## Calculated values of substitution energy, distance to the site's neighbours and change in volume per atom for aluminium-doped crystals that contain oxygen

The table collects the calculated substitution energy, distance to the site's neighbours and change in volume per atom of 17 aluminium-doped crystals that contain oxygen, obtained with PET-OMat-S as implemented in UPET 0.3.1.

```
crystal,crystal structure,defect,substitution energy (eV),mean distance to neighbours (Å),change in volume (%)
LiTi2InO6,R3,"Al-doped, cell of 40 atoms",-3.070,1.99,-2.989
Mg2Zn3O5,R3m,"Al-doped, cell of 30 atoms",-2.616,1.82,-0.308
YScSi2O7,C2,"Al-doped, cell of 33 atoms",1.726,1.77,1.341
Ga2CdO4,spinel,"Al-doped, cell of 28 atoms",-2.781,1.96,-1.205
HfPbO3,R3c,"Al-doped, cell of 30 atoms",-0.676,2.06,-4.356
Rb2PbO3,Cmc2_1,"Al-doped, cell of 36 atoms",-3.453,1.90,-2.786
SiCO4,C222_1,"Al-doped, cell of 24 atoms",-3.813,1.74,14.349
Zr2SiSnO8,I-4m2,"Al-doped, cell of 48 atoms",1.597,1.77,0.755
ZnO,zinc blende,"Al-doped, cell of 32 atoms",-2.789,1.81,-0.088
HfZn2SnO6,R3,"Al-doped, cell of 40 atoms",-2.904,1.89,-1.185
SiO2,C222_1,"Al-doped, cell of 36 atoms",1.743,1.75,1.343
Li6ZnO4,P4_2/nmc,"Al-doped, cell of 44 atoms",-2.559,1.82,-0.361
IrO2,P4_2/mnm,"Al-doped, cell of 24 atoms",-5.460,1.94,-2.000
ScZnInO4,R3m,"Al-doped, cell of 28 atoms",-2.324,2.04,-3.107
Cu2GeO4,I4_1/amd,"Al-doped, cell of 28 atoms",-2.453,1.80,-0.450
Mg4ZnCdO6,P-3m1,"Al-doped, cell of 48 atoms",-2.216,2.00,0.106
TiO2,P6_222,"Al-doped, cell of 27 atoms",2.397,1.77,-1.998
```

The highest substitution energy in the table is found for Al-doped TiO2 (2.397 eV), and the lowest substitution energy for Al-doped IrO2 (−5.460 eV). Within this set, the substitution energy cannot be inferred from the distance to the site's neighbours, as no clear trend connects the two. A mean substitution energy of 0.313 eV is obtained for the 4 crystals that contain silicon, and one of −2.377 eV for the rest. Only neutral defects are considered, with energies referred to the pure elements as the source and sink of atoms.